**Calculated effective hole mass, mean nearest-neighbour distance, formation energy and effective electron mass for crystals of four elements**

I ran PBEsol calculations in VASP for 11 crystals of four elements, and the table gives the resulting effective hole mass, mean nearest-neighbour distance, formation energy and effective electron mass.

| crystal | hole mass (mₑ) | mean nearest-neighbour distance (Å) | formation energy (eV/atom) | electron mass (mₑ) |
|---|---|---|---|---|
| Ga3InTl2P6 (P-4m2) | 0.075 | 2.426 | −0.13 | 0.035 |
| Al6GaBN8 (F-43m) | 0.647 | 1.806 | −1.23 | 0.425 |
| Ba2CdHgTe4 (Pmn2_1) | 0.298 | 2.937 | −0.98 | 0.182 |
| Cs4GePb3Br12 (Im-3m) | 0.112 | 3.089 | −1.36 | 0.175 |
| Cs2TiAg2S4 (P4_2/mcm) | 0.576 | 2.616 | −1.05 | 0.805 |
| SrZnAsF (P4/nmm) | 0.338 | 2.512 | −1.91 | 0.222 |
| Y3Sc3Ta2O14 (C2) | 1.760 | 2.038 | −3.44 | 1.304 |
| La2AlGaO6 (P4/mcc) | 1.138 | 2.024 | −3.12 | 0.597 |
| Na2BeSnS4 (I-4) | 0.630 | 2.311 | −0.89 | 0.349 |
| Mg2Zn2SeS3 (R3m) | 0.404 | 2.388 | −1.06 | 0.182 |
| Al4GaAs2P3 (R3m) | 0.264 | 2.389 | −0.49 | 0.332 |

- The effective hole mass and the mean nearest-neighbour distance tended to move in opposite directions: where the effective hole mass was larger, the mean nearest-neighbour distance was mostly smaller.
- This did not hold for Ba2CdHgTe4 compared with Ga3InTl2P6. With a larger effective hole mass of 0.298 mₑ against 0.075 mₑ, Ba2CdHgTe4 still had a larger mean nearest-neighbour distance, 2.937 Å against 2.426 Å.
- In terms of mean nearest-neighbour distance, Cs4GePb3Br12 was at the top with 3.089 Å and Al6GaBN8 at the bottom with 1.806 Å.